The table lists the density of states near the Fermi level and work function of 8 films with (100) faces. All values were calculated with rVV10 in VASP 6.6.1. Structural relaxation was done separately, with PBE.

```
crystal         crystal structure                     film  DOS within 0.2 eV of the Fermi level (states/eV per atom)  work function (eV)
Ti3SeO5(100)                    –  14 Å, Se at the surface                                                      0.341                5.64
Hf3NbN4(100)                 C2/m                   15.5 Å                                                      0.425                4.32
HfSi(100)                    Pnma                   13.8 Å                                                      0.532                3.24
TiSi(100)                    Pnma                    9.8 Å                                                      0.605                3.25
ScZr3Si4(100)                Imm2                    9.5 Å                                                      0.722                4.17
VCo2NiSi2(100)             Pmn2_1                    7.3 Å                                                      0.730                4.86
LaMnSi(100)                P4/nmm                    8.0 Å                                                      1.109                3.18
WMo(100)                     Cmmm                    7.9 Å                                                      1.318                4.38
```

For work function, Ti3SeO5(100) stands at the top with 5.64 eV. LaMnSi(100) stands at the bottom with 3.18 eV. Here, knowing the work function says little about the density of states near the Fermi level. HfSi(100) and LaMnSi(100) have nearly the same work function, 3.24 eV and 3.18 eV. Their densities of states near the Fermi level differ clearly: 0.532 states/eV per atom and 1.109 states/eV per atom.